### Formation energy and Debye temperature for a set of crystals of space group R-3m

This section collects formation energy and Debye temperature for 13 crystals of space group R-3m. The values are results of WC calculations carried out with SIESTA 5.4.2.

```json
[
  {"crystal": "CoCu", "formation energy (eV/atom)": 0.148, "elastic Debye temperature (K)": 446.1},
  {"crystal": "Hg2SeS", "formation energy (eV/atom)": -0.271, "elastic Debye temperature (K)": 197.6},
  {"crystal": "InAgSe2", "formation energy (eV/atom)": -0.350, "elastic Debye temperature (K)": 223.0},
  {"crystal": "LiPd", "formation energy (eV/atom)": -0.414, "elastic Debye temperature (K)": 312.5},
  {"crystal": "Na4HgAs2", "formation energy (eV/atom)": -0.424, "elastic Debye temperature (K)": 189.6},
  {"crystal": "MgSnN2", "formation energy (eV/atom)": -0.561, "elastic Debye temperature (K)": 647.3},
  {"crystal": "ZnPbS2", "formation energy (eV/atom)": -0.665, "elastic Debye temperature (K)": 266.9},
  {"crystal": "LiSbSe2", "formation energy (eV/atom)": -0.700, "elastic Debye temperature (K)": 276.5},
  {"crystal": "Tl2BrCl", "formation energy (eV/atom)": -1.037, "elastic Debye temperature (K)": 116.2},
  {"crystal": "Sn2SeO3", "formation energy (eV/atom)": -1.244, "elastic Debye temperature (K)": 343.6},
  {"crystal": "MgZrN2", "formation energy (eV/atom)": -1.727, "elastic Debye temperature (K)": 738.4},
  {"crystal": "Sr2AsBr", "formation energy (eV/atom)": -1.796, "elastic Debye temperature (K)": 221.7},
  {"crystal": "BaPbF6", "formation energy (eV/atom)": -2.766, "elastic Debye temperature (K)": 249.5}
]
```

Comparing the Debye temperature with the formation energy across the table reveals no consistent pattern. InAgSe2 and Sr2AsBr have nearly the same Debye temperature (223.0 K and 221.7 K), but their formation energy differs clearly: −0.350 eV/atom against −1.796 eV/atom. Among these crystals, CoCu has the highest formation energy (0.148 eV/atom), while BaPbF6 has the lowest (−2.766 eV/atom).